Values of band gap and electron affinity for a set of films with (001) faces

We look at 9 films with (001) faces in this table. The columns hold the band gap and electron affinity. Every value was calculated with GPAW using HSE06@PBE. The structures used here were not relaxed with the same method. They had been relaxed with PBE first.

```
crystal       crystal structure              film  band gap (eV)  electron affinity (eV)
MgH2(001)                rutile             9.0 Å            4.5                   1.734
Na2SO4(001)                Fddd            12.5 Å            6.5                   1.906
CsAgCl2(001)               Cmcm             8.7 Å            4.2                   2.447
Ge(001)                P4_32_12   5.3 Å, H-capped            2.5                   3.142
Si2Ge(001)                 C2/c  16.2 Å, H-capped            1.2                   3.553
BiSeCl(001)                Pnma            11.7 Å            2.3                   4.159
ZnP2O6(001)                C2/c             9.5 Å            4.3                   4.338
SnSe2(001)                Fd-3m             8.3 Å            1.0                   5.158
GeO2(001)              P4_2/mnm             7.3 Å            2.0                   6.487
```

Start with the extremes. Na2SO4(001) has the largest band gap in the table, at 6.5 eV. SnSe2(001) has the smallest, at 1.0 eV. A rough rule holds in this set. A larger electron affinity tends to come with a smaller band gap. Treat it as a tendency only.

The trend does not hold for every pair. Compare ZnP2O6(001) with Ge(001). The electron affinity of ZnP2O6(001) is 4.338 eV, that of Ge(001) is 3.142 eV. But the band gap of ZnP2O6(001) is larger, at 4.3 eV against 2.5 eV. Now group the crystals. Take the 3 that contain germanium. Their band gap averages 1.9 eV. For the rest, the average is 3.8 eV.